Below are band gaps for 10 crystals of space group R32. They come from calculations with r2SCAN+rVV10, carried out in VASP 6.6.1. The crystal structures had been relaxed with PBEsol before these calculations. The mean atomic mass column comes from the formulas, not from the calculations.

| crystal | mean atomic mass (u) | band gap (eV) |
|---|---|---|
| PtRu2 | 132.41 | 0.000 |
| Lu2Mg | 124.75 | 0.000 |
| Fe2Pt | 102.26 | 0.000 |
| BaHfBi2O6 | 82.98 | 0.900 |
| Y2Mg | 67.37 | 0.000 |
| Mn3Fe8Co | 55.88 | 0.000 |
| BaGa2SnO6 | 49.15 | 0.409 |
| BaAl2SnO6 | 40.60 | 0.709 |
| YAlO3 | 32.78 | 4.858 |
| LaSc3B4O12 | 25.45 | 5.030 |

Averaged over the 5 crystals that contain oxygen, the band gap is 2.381 eV. For the rest it is 0.000 eV. In most pairs of crystals, the one with the larger band gap has the lower mean atomic mass. For BaHfBi2O6 and Mn3Fe8Co the order is different: BaHfBi2O6 has the larger band gap (0.900 eV versus 0.000 eV), while its mean atomic mass (82.98 u) is higher than that of Mn3Fe8Co (55.88 u). It should be kept in mind that calculations like these do not show which of the crystals can be made. Some have so far been described only on paper.